Table of density and mean nearest-neighbour distance for crystals of space group P6_3/mmc

Listed below are 10 crystals of space group P6_3/mmc with their density and mean nearest-neighbour distance. All values were computed with vdW-DF-cx using VASP 6.6.1.

| crystal | density (g/cm³) | mean nearest-neighbour distance (Å) |
|---|---|---|
| Au | 19.06 | 2.8813 |
| WSe2 | 9.37 | 2.5369 |
| Ti2SnC | 6.41 | 2.3321 |
| Ti2GeC | 5.68 | 2.2683 |
| Cr2AlC | 5.47 | 2.1217 |
| Zr2AlC | 5.36 | 2.4743 |
| V2AlC | 4.97 | 2.1837 |
| Ti2SiC | 4.43 | 2.2494 |
| Ti2AlC | 4.08 | 2.2915 |
| BN | 2.34 | 1.4508 |

The table shows a broad positive relation between mean nearest-neighbour distance and density: a larger mean nearest-neighbour distance usually accompanies a higher density. Counter to this, Ti2AlC combines a larger mean nearest-neighbour distance than Cr2AlC (2.2915 Å against 2.1217 Å) with a lower density (4.08 g/cm³ against 5.47 g/cm³). A further exception is Zr2AlC. Its mean nearest-neighbour distance of 2.4743 Å is larger than the 2.2683 Å of Ti2GeC, yet its density of 5.36 g/cm³ is lower than the 5.68 g/cm³ of Ti2GeC. The mean nearest-neighbour distance ranges from 1.4508 Å for BN to 2.8813 Å for Au. The mean nearest-neighbour distance increases steadily down the group: Ti2SiC 2.2494 Å, Ti2GeC 2.2683 Å, Ti2SnC 2.3321 Å.